We consider 7 crystals that contain niobium. Their Fermi velocity, elastic constant C12, linear thermal expansion coefficient at 300 K and entropy at 298 K were calculated at the PBEsol level with VASP 6.6.1 and are listed in the table.

| crystal | structure | mean Fermi velocity (×10⁵ m/s) | C12 (GPa) | linear thermal expansion at 300 K (×10⁻⁶/K) | entropy at 298 K (J/(K·mol of atoms)) |
|---|---|---|---|---|---|
| NbRuSi | half-Heusler | 3.21 | 171.4 | 6.5 | 29.6 |
| NbGa3 | I4/mmm | 3.51 | 109.4 | 11.1 | 32.3 |
| NbAlIr2 | P4/mmm | 6.67 | 135.1 | 7.0 | 30.9 |
| HfNbC2 | P4/mmm | 7.10 | 193.1 | 5.6 | 18.3 |
| TaNbW2 | F-43m | 7.15 | 189.3 | 5.3 | 33.2 |
| NbMo2 | I4/mmm | 7.60 | 154.3 | 5.0 | 28.1 |
| TaNbMo2 | Heusler | 8.03 | 157.9 | 5.5 | 30.4 |

The Fermi velocity and the linear thermal expansion coefficient at 300 K broadly move in opposite directions: a higher Fermi velocity usually goes with a smaller linear thermal expansion coefficient at 300 K. An example that departs from the trend is NbGa3. Its Fermi velocity of 3.51 ×10⁵ m/s lies above the 3.21 ×10⁵ m/s of NbRuSi, yet its linear thermal expansion coefficient at 300 K is larger: 11.1 ×10⁻⁶/K against 6.5 ×10⁻⁶/K. The values of the Fermi velocity span a range between NbRuSi, at 3.21 ×10⁵ m/s, and TaNbMo2, at 8.03 ×10⁵ m/s.